Poisson's ratio and volume per atom across crystals of three elements

MACE 0.3.16 calculations with MACE-MPA-0 gave the Poisson's ratio and volume per atom of the 7 crystals of three elements set out in the table. The mean atomic mass given in the table is simply taken from the formula of each crystal.

```
crystal            mean atomic mass (u)  Poisson's ratio  volume per atom (Å³)
TaCrN2 (Pmm2)                     65.24             0.28                  9.69
Hf3WO8 (Pmmm)                     70.61             0.32                 10.85
V12Ga3Si (Fm-3)                   53.03             0.36                 13.36
RuW3Mo2 (Amm2)                   140.75             0.35                 15.51
LiMg2Ga (Heusler)                 31.32             0.28                 18.50
GePb6C5 (P31m)                   114.66             0.29                 20.78
Al6Sb5As (P-62m)                  70.47             0.35                 22.67
```

Sorting by Poisson's ratio does not bring the mean atomic mass into any recognisable order here.